### Calculated elastic constant C44, density, elastic constant C11 and Drude plasma energy of crystals that contain germanium

Here 11 crystals that contain germanium are compared by their elastic constant C44, density, elastic constant C11 and Drude plasma energy, each value calculated with PBEsol as implemented in VASP.

| crystal | C44 (GPa) | density (g/cm³) | C11 (GPa) | Drude plasma energy (eV) |
|---|---|---|---|---|
| TaWGe4 (P4/mmm) | 171 | 11.79 | 292 | 4.059 |
| CaCo2Ge2 (I4/mmm) | 71 | 6.43 | 198 | 3.763 |
| LiAg2Ge (Heusler) | 56 | 7.84 | 92 | 6.653 |
| MoGe2 (I4/mmm) | 153 | 8.99 | 327 | 2.528 |
| VSiGe (P4/nmm) | 178 | 6.26 | 245 | 4.502 |
| InGe (CsCl type) | 14 | 7.13 | 52 | 10.535 |
| SrPd2Ge2 (I4/mmm) | 40 | 7.60 | 144 | 5.356 |
| NaGe3 (Cu3Au type) | 20 | 5.29 | 78 | 9.636 |
| SrGe4 (I4/mmm) | 7 | 5.64 | 116 | 6.430 |
| LaPd2Ge2 (I4/mmm) | 50 | 8.71 | 180 | 5.029 |
| ZrTiGe (P4/nmm) | 53 | 6.53 | 140 | 3.631 |

If the rows are compared pairwise, the one with the higher elastic constant C11 usually has the lower Drude plasma energy. Compare VSiGe with ZrTiGe. With 245 GPa against 140 GPa, VSiGe has the higher elastic constant C11, and still its Drude plasma energy is higher: 4.502 eV against 3.631 eV.